## Surface energy and mean nearest-neighbour distance for a set of films with (11-20) faces

The data set covers 12 films with (11-20) faces. For each of them it gives the surface energy and mean nearest-neighbour distance, calculated with PBE using Quantum ESPRESSO 7.5.

```
crystal           crystal structure    film  surface energy (J/m²)  mean nearest-neighbour distance (Å)
Sn5Se3S2(11-20)                R-3m   6.3 Å                   0.41                                 2.70
CuRh(11-20)                 WC type   8.0 Å                   1.83                                 2.53
NiRu(11-20)                    R-3m   6.6 Å                   2.50                                 2.49
AlP(11-20)                 wurtzite  11.7 Å                   0.81                                 2.35
LaCuSO(11-20)                 P-6m2   6.0 Å                   0.31                                 2.17
Sc3InN4(11-20)                 R-3m   8.1 Å                   2.32                                 2.15
ZrTiN2(11-20)                 P-6m2   9.2 Å                   2.39                                 2.10
InBP2(11-20)                    R3m   5.5 Å                   0.07                                 2.09
Ti4CN3(11-20)                  R-3m   4.5 Å                   3.04                                 2.07
ScVC2(11-20)                   R-3m   4.6 Å                   2.75                                 2.05
Al2GaInN4(11-20)               P3m1   4.9 Å                   1.64                                 1.89
BePdF6(11-20)                   R-3   9.6 Å                   0.16                                 1.70
```

- The highest surface energy in the table belongs to Ti4CN3(11-20), at 3.04 J/m², and the lowest to InBP2(11-20), at 0.07 J/m².
- In this table, mean nearest-neighbour distance and surface energy show no clear relation.
- The 4 crystals that contain nitrogen have a mean surface energy of 2.35 J/m². For the others, the mean is 1.10 J/m².